## Computed effective hole mass, effective electron mass and formation energy, crystals of four elements

For 10 crystals of four elements, effective hole mass, effective electron mass and formation energy were calculated with PBEsol, using VASP 6.6.1. The results are collected below.

```
crystal	structure	hole mass (mₑ)	electron mass (mₑ)	formation energy (eV/atom)
Zn4Sn4SbP7	P1	0.11	0.1	-0.1389
Zn3CdTe2Se2	Pm	0.17	0.1	-0.4949
AlGa3AsP3	R3m	0.23	0.3	-0.4131
ZnHgSnS4	I-4	0.34	0.2	-0.4233
MgCd4HgS6	Cm	0.35	0.1	-0.6762
Mg4TeSeS2	Pm	0.55	0.2	-1.1853
Ca2ZrSnS6	P2_1/c	0.56	0.5	-1.4220
Zr2HfPb3S9	P3m1	0.75	1.1	-1.0432
K2BiSbO4	C2	1.43	0.6	-1.5181
BaAlInO4	R3m	3.25	0.3	-2.2081
```

The formation energy ranges from -2.2081 eV/atom for BaAlInO4 to -0.1389 eV/atom for Zn4Sn4SbP7. For most crystals, the larger the effective hole mass, the lower the formation energy. Compare AlGa3AsP3 and Zn3CdTe2Se2. With 0.23 mₑ, the effective hole mass of AlGa3AsP3 is larger than the 0.17 mₑ of Zn3CdTe2Se2, yet its formation energy, -0.4131 eV/atom, is higher than -0.4949 eV/atom. The mean formation energy is -0.3524 eV/atom among the 3 crystals that contain zinc and -1.2094 eV/atom among the others.